For 11 point defects in crystals that contain aluminium, the change in volume per atom and distance to the site's neighbours were calculated with PET-OMat-S, using UPET 0.3.1, and the results are collected in the following table.

```
crystal      crystal structure                                           defect  change in volume (%)  mean distance to neighbours (Å)
AlN                  rock salt                       Si-doped, cell of 32 atoms                -1.210                             1.97
Al3PN2                    P3m1                       Sc-doped, cell of 36 atoms                 1.805                             2.15
Al5Ga2InN8               P-42m                       Hg-doped, cell of 32 atoms                 3.465                             2.22
Al3Ga2InP6                  Cm                       Si-doped, cell of 36 atoms                -0.748                             2.29
ScAlO3                    Pnma                       Ga-doped, cell of 40 atoms                -0.376                             2.32
AlGaAu                   I-4m2  25% Ag, +4.5% biaxial strain in the (001) plane                 0.216                             2.67
ScAl                 CsCl type                       Ni-doped, cell of 32 atoms                -1.992                             2.68
AlCu                      C2/m                                            5% Hg                 1.351                             2.78
Al2Ga3InSb6               P3m1                                           25% Hg                 1.156                             2.83
TiAl2                 I4_1/amd                       Ta-doped, cell of 24 atoms                 0.151                             2.84
La2Al2I               P6_3/mmc                                          12.5% S                -1.647                             3.19
```

The distance to the site's neighbours does not follow the change in volume per atom in any evident way here. For the 3 crystals that contain nitrogen, the distance to the site's neighbours averages 2.11 Å, against 2.70 Å for the other crystals. The distance to the site's neighbours is largest for La2Al2I with 12.5% S, at 3.19 Å, and smallest for Si-doped AlN, at 1.97 Å.